## The maximum shift of a host atom and gap between filled and empty levels of point defects in crystals that contain magnesium

The table lists the maximum shift of a host atom and gap between filled and empty levels of 21 point defects in crystals that contain magnesium, calculated with PBE in VASP 6.6.1.

| crystal | crystal structure | defect | max. shift of a host atom (Å) | gap between filled and empty levels (eV) |
|---|---|---|---|---|
| Mg7ZnO8 | C2/m | O interstitial, cell of 33 atoms | 0.65 | 3.4 |
| MgAl2O4 | spinel | O vacancy, cell of 27 atoms | 0.18 | 2.6 |
| MgO | wurtzite | O vacancy, +2.25% biaxial strain in the (0001) plane, cell of 35 atoms | 0.10 | 2.0 |
| MgGaInO4 | R3m | In-on-Ga antisite, cell of 28 atoms | 0.13 | 1.9 |
| MgZnAl4O8 | Cm | O vacancy (site 1 of 8), cell of 27 atoms | 0.17 | 1.8 |
| SrMgTeSe | R3m | Te vacancy, cell of 27 atoms | 0.60 | 1.6 |
| Mg3Cd3SeS5 | P3m1 | Se-on-S antisite (site 2 of 5), cell of 36 atoms | 0.12 | 1.6 |
| Rb2CaMgF6 | Fm-3m | Mg interstitial, cell of 31 atoms | 1.13 | 1.6 |
| SrMg2Sb2 | P-3m1 | Sr-on-Mg antisite, cell of 30 atoms | 0.22 | 1.0 |
| Mg3Zn4O7 | R3m | O vacancy (site 4 of 7), cell of 41 atoms | 0.29 | 0.8 |
| Mg5ZnO6 | P-6m2 | O vacancy (site 1 of 4), cell of 35 atoms | 0.06 | 0.7 |
| MgZn5O6 | P3m1 | O vacancy (site 6 of 6), cell of 35 atoms | 0.31 | 0.6 |
| Mg2Zn2HgTe5 | R3m | Mg interstitial, cell of 31 atoms | 1.95 | 0.4 |
| MgMnS2 | Cm | S vacancy (next to 3 Mg and 2 Mn), cell of 31 atoms | 0.54 | 0.4 |
| MgZnCd2Te4 | I-4 | Mg vacancy, cell of 31 atoms | 0.19 | 0.0 |
| Mg2ZnAsP | P3m1 | Zn-on-P antisite, cell of 30 atoms | 0.39 | 0.0 |
| MgZnO2 | P3m1 | Zn vacancy (site 2 of 3), cell of 35 atoms | 0.33 | 0.0 |
| Mg2Al3GaO8 | C2/m | H interstitial, cell of 29 atoms | 0.36 | 0.0 |
| Mg3ZnO4 | Cmmm | Mg vacancy (site 1 of 2), cell of 31 atoms | 0.15 | 0.0 |
| MgZn2HgS4 | P3m1 | Cu interstitial, cell of 33 atoms | 0.14 | 0.0 |
| MgTe | zinc blende | Mg vacancy, cell of 31 atoms | 0.16 | 0.0 |

Of all entries, the largest maximum shift of a host atom belongs to the Mg interstitial in Mg2Zn2HgTe5 (1.95 Å) and the smallest maximum shift of a host atom to the O vacancy in Mg5ZnO6 (0.06 Å). No consistent trend connects the gap between filled and empty levels with the maximum shift of a host atom in this table.